All values in the table below are results of calculations with PBE+D3(BJ) in GPAW 26.7.0. They give the defect formation energy and gap between filled and empty levels of 10 point defects in crystals that contain zirconium.

| crystal | crystal structure | defect | defect formation energy (eV) | gap between filled and empty levels (eV) |
|---|---|---|---|---|
| ZrHfS4 | P2/m | Zr vacancy, cell of 23 atoms | 7.327 | 0.996 |
| ZrSnSeS3 | P3m1 | S vacancy (site 1 of 3), cell of 23 atoms | 1.917 | 0.495 |
| ZrHfSe3S | P3m1 | Zr vacancy, cell of 23 atoms | 6.538 | 0.468 |
| Zr2SeS3 | P-3m1 | Zr vacancy (site 2 of 3), cell of 35 atoms | 7.166 | 0.370 |
| ZrSnSe2S2 | P3m1 | Zr-on-Sn antisite, cell of 24 atoms | −2.647 | 0.134 |
| ZrHfSe4 | P-3m1 | Cu interstitial, cell of 25 atoms | 0.275 | 0.000 |
| ZrHf3Se8 | C2/m | Zr interstitial, cell of 25 atoms | −1.601 | 0.000 |
| ZrHf3S8 | P-3m1 | H interstitial, cell of 37 atoms | 0.765 | 0.000 |
| ZrSe2 | CdI2 type | H interstitial, cell of 28 atoms | 0.861 | 0.000 |
| ZrSnSe4 | P-3m1 | Li interstitial, cell of 25 atoms | −1.851 | 0.000 |

A higher defect formation energy goes, as a rule, with a larger gap between filled and empty levels. The tendency does not hold for the Cu interstitial in ZrHfSe4 and the Zr-on-Sn antisite in ZrSnSe2S2. With a defect formation energy of 0.275 eV, the Cu interstitial in ZrHfSe4 exceeds the Zr-on-Sn antisite in ZrSnSe2S2 (−2.647 eV), but the gap between filled and empty levels of the Cu interstitial in ZrHfSe4, 0.000 eV, is smaller than that of the Zr-on-Sn antisite in ZrSnSe2S2, 0.134 eV. The tendency is also violated by the Zr vacancy in Zr2SeS3 relative to the S vacancy in ZrSnSeS3. With 7.166 eV, the defect formation energy of the Zr vacancy in Zr2SeS3 is higher than the 1.917 eV of the S vacancy in ZrSnSeS3, whereas the gap between filled and empty levels of the Zr vacancy in Zr2SeS3 is smaller, at 0.370 eV against 0.495 eV.